Calculated with PBE in SIESTA, the densities of states near the Fermi level of 11 crystals of space group Fm-3m are collected in the table below. The crystal structures had been relaxed with PBEsol before these calculations. The mean atomic mass is not a calculated result but follows from the formula.

```
crystal,DOS within 0.2 eV of the Fermi level (states/eV per atom),mean atomic mass (u)
Ag6Mo,0.463,106.17
La2TiFeO6,0.246,47.75
Sr2FeSO6,0.427,35.91
La2AlRuO6,0.364,50.19
Pt7Sb,1.080,185.92
Sr2CuWO6,0.380,51.86
K2MnCuF6,0.171,31.07
BaSrCr2O6,0.686,42.49
LiPt7,1.076,171.56
Ni3Pd,1.622,70.62
BaSrMo2O6,0.350,51.28
```

In general, a higher density of states near the Fermi level goes with a higher mean atomic mass in this table. The tendency does not hold for Sr2FeSO6 and BaSrMo2O6. Of the two, Sr2FeSO6 has the higher density of states near the Fermi level (0.427 states/eV per atom against 0.350 states/eV per atom), while its mean atomic mass is lower: 35.91 u against 51.28 u. A further case runs counter to this pattern. Of the two, BaSrCr2O6 has the higher density of states near the Fermi level (0.686 states/eV per atom, against 0.380 states/eV per atom for Sr2CuWO6), and still its mean atomic mass is lower, with 42.49 u compared with 51.86 u.